**Table of mean nearest-neighbour distance, formation energy and density of states near the Fermi level for crystals that contain antimony**

For 12 crystals that contain antimony I ran PBE calculations in the unnamed plane-wave code. The table shows the resulting mean nearest-neighbour distance, formation energy and density of states near the Fermi level. I didn't compute the mean atomic mass. It is simply worked out from the formula.

```
crystal,structure,mean atomic mass (u),mean nearest-neighbour distance (Å),formation energy (eV/atom),DOS within 0.2 eV of the Fermi level (states/eV per atom)
GaB2Sb2As,P3m1,68.30,2.27,0.3365,0.168
AlGaInBSb4,Cm,88.67,2.53,0.1387,0.087
GaIn6Sb,P-6m2,110.05,3.31,0.0423,0.537
AlAg6Sb,Pmm2,99.50,2.90,-0.0056,0.278
InNi2Sb,P2_1,88.49,2.60,-0.0101,0.465
MgAg4Sb2,R-3m,99.90,2.93,-0.0352,0.215
TiAl2GaSb4,P-4m2,82.32,2.70,-0.0375,0.564
Hf2Ta3MnSb2,Pm,149.79,2.71,-0.0645,0.715
AlFe6SbN2,Fm-3m,51.18,2.08,-0.0651,0.965
BaCaCd4Sb4,P2/m,111.41,3.00,-0.5055,0.030
BaSrPd4Sb4,C2/m,113.77,2.82,-0.7666,0.463
Ba2VSbO6,P4/mmm,54.34,2.19,-2.2773,0.274
```

I get the largest mean nearest-neighbour distance for GaIn6Sb, 3.31 Å, and the smallest mean nearest-neighbour distance for AlFe6SbN2, 2.08 Å. As a rough trend, the entries with a higher mean atomic mass also have a larger mean nearest-neighbour distance. One case that doesn't fit is Hf2Ta3MnSb2 compared with GaIn6Sb. The mean atomic mass of Hf2Ta3MnSb2 is 149.79 u and that of GaIn6Sb is 110.05 u, but the mean nearest-neighbour distance of Hf2Ta3MnSb2 (2.71 Å) is smaller than the 3.31 Å of GaIn6Sb.